**Formation energy and mean nearest-neighbour distance in a set of crystals of three elements**

For 18 crystals of three elements, the formation energy and mean nearest-neighbour distance were calculated with SevenNet-l3i5, using SevenNet, and the results are collected in the following table.

<table>
<tr><th>crystal</th><th>structure</th><th>formation energy (eV/atom)</th><th>mean nearest-neighbour distance (Å)</th></tr>
<tr><td>SnSiO4</td><td>P6_3mc</td><td>-1.980</td><td>1.67</td></tr>
<tr><td>AlHgO2</td><td>R-3m</td><td>-1.776</td><td>2.16</td></tr>
<tr><td>MgZn3O4</td><td>Pm-3m</td><td>-1.649</td><td>2.16</td></tr>
<tr><td>GaBiO3</td><td>cubic perovskite</td><td>-1.313</td><td>2.11</td></tr>
<tr><td>CuReO4</td><td>Fd-3m</td><td>-1.225</td><td>1.81</td></tr>
<tr><td>Hf3Si3N8</td><td>P-6</td><td>-1.206</td><td>1.84</td></tr>
<tr><td>Hf4TaC5</td><td>R-3m</td><td>-0.953</td><td>2.30</td></tr>
<tr><td>TaNbN2</td><td>Pmmn</td><td>-0.904</td><td>2.17</td></tr>
<tr><td>HfTaC2</td><td>R-3m</td><td>-0.872</td><td>2.27</td></tr>
<tr><td>Cu2PbO2</td><td>C2/c</td><td>-0.705</td><td>1.95</td></tr>
<tr><td>TaNbC2</td><td>R-3m</td><td>-0.582</td><td>2.24</td></tr>
<tr><td>Al5Ga3Au4</td><td>P-43m</td><td>-0.362</td><td>2.64</td></tr>
<tr><td>GaInP2</td><td>I-42d</td><td>-0.324</td><td>2.44</td></tr>
<tr><td>Sn4PbTe5</td><td>I4/mmm</td><td>-0.316</td><td>3.21</td></tr>
<tr><td>FeSbAs</td><td>Pmn2_1</td><td>-0.155</td><td>2.44</td></tr>
<tr><td>Fe2Co3Ni3</td><td>P-4m2</td><td>-0.051</td><td>2.49</td></tr>
<tr><td>Fe2CoNi2</td><td>P4/n</td><td>-0.033</td><td>2.40</td></tr>
<tr><td>Au4Si3Ge3</td><td>P-6m2</td><td>0.173</td><td>2.63</td></tr>
</table>

On the whole, the crystals with the higher formation energy are also those with the larger mean nearest-neighbour distance. An exception is Fe2CoNi2. Its formation energy of -0.033 eV/atom exceeds the -0.362 eV/atom of Al5Ga3Au4, but its mean nearest-neighbour distance, 2.40 Å, is smaller than that of Al5Ga3Au4, 2.64 Å. Comparing Hf3Si3N8 with AlHgO2 yields one more exception: the formation energy is higher for Hf3Si3N8 (-1.206 eV/atom) than for AlHgO2 (-1.776 eV/atom), but the mean nearest-neighbour distance of Hf3Si3N8 (1.84 Å) is smaller than that of AlHgO2 (2.16 Å). Of the crystals in the table, 6 contain oxygen. Their mean formation energy is -1.441 eV/atom, and that of the others -0.465 eV/atom.